**Point defects in crystals that contain oxygen: calculated distance to the site's neighbours, maximum gap near the Fermi level and change in volume per atom**

In the table below are the distance to the site's neighbours, maximum gap near the Fermi level and change in volume per atom of 9 point defects in crystals that contain oxygen. These values were not taken from elsewhere but calculated by us with r2SCAN in VASP.

| crystal | crystal structure | defect | mean distance to neighbours (Å) | max. gap near the Fermi level (eV) | change in volume (%) |
|---|---|---|---|---|---|
| Mg2SiSnO6 | R3 | Al-doped, cell of 40 atoms | 1.9220 | 4.322 | 1.3 |
| ZnCdO2 | R3m | 25% Sn | 2.1764 | 0.715 | 0.7 |
| NaNO3 | R-3c | Mg-doped, cell of 40 atoms | 2.1048 | 3.483 | −3.0 |
| Mg2ZnO3 | P-3m1 | Ag-doped, cell of 24 atoms | 2.2536 | 1.791 | 3.0 |
| ZnAl2O4 | spinel | 12.5% Ga | 1.9532 | 4.346 | 0.8 |
| SrHfO3 | Cmcm | 8.33% N | 2.1564 | 2.066 | 1.1 |
| ZnO | wurtzite | Sc-doped, cell of 36 atoms | 1.9997 | 1.357 | 1.9 |
| TiO2 | I4_1/amd | Mg-doped, cell of 30 atoms | 2.0501 | 2.424 | 0.8 |
| BeO | P4_2/mnm | Zn-doped, cell of 32 atoms | 1.8975 | 6.712 | 4.1 |

Of all the entries, Zn-doped BeO shows the largest maximum gap near the Fermi level, namely 6.712 eV, and ZnCdO2 with 25% Sn the smallest, namely 0.715 eV. Looking across the table, the maximum gap near the Fermi level and the distance to the site's neighbours mostly move in opposite directions, so that a larger maximum gap near the Fermi level usually comes with a smaller distance to the site's neighbours. This tendency does not hold everywhere. Mg-doped NaNO3 has a larger maximum gap near the Fermi level than Sc-doped ZnO (3.483 eV against 1.357 eV), yet its distance to the site's neighbours of 2.1048 Å is larger than the 1.9997 Å of Sc-doped ZnO. Taking the mean maximum gap near the Fermi level separately, we obtain 2.052 eV for the 4 crystals that contain zinc and 3.801 eV for all others.